**Transverse speed of sound and bulk modulus across crystals that contain arsenic**

Here are 16 crystals that contain arsenic. Their transverse speed of sound and bulk modulus were calculated with PBE in the unnamed plane-wave code.

\begin{tabular}{lrrr}
\hline
crystal & structure & transverse speed of sound (km/s) & bulk modulus (GPa) \\
\hline
K2TiAs2 & Ibam & 1.77 & 22 \\
In3Sb2As & I-4m2 & 1.95 & 40 \\
GaIn2SbAs2 & P3m1 & 2.17 & 46 \\
GaIn4As5 & I-4m2 & 2.26 & 50 \\
In2AsP & P3m1 & 2.33 & 53 \\
Cd2Sn2AsP3 & C2 & 2.36 & 54 \\
In3AsP2 & P3m1 & 2.41 & 54 \\
Al2In4As5P & P1 & 2.54 & 56 \\
In4AsPO10 & P1 & 2.69 & 77 \\
AlGa2InAs4 & Cm & 2.70 & 58 \\
AlGa4InAs6 & C222 & 2.75 & 60 \\
AlInAsP & P3m1 & 2.84 & 63 \\
AlGa2As3 & I-4m2 & 2.97 & 63 \\
Ta4As3P & C2 & 2.98 & 183 \\
OsAs2 & Pnnm & 3.32 & 165 \\
Al3AsP2 & P3m1 & 4.00 & 77 \\
\hline
\end{tabular}

A higher transverse speed of sound usually goes with a higher bulk modulus. AlGa4InAs6 and In4AsPO10 go against this: AlGa4InAs6 has the higher transverse speed of sound (2.75 km/s vs 2.69 km/s), yet its bulk modulus is lower (60 GPa vs 77 GPa).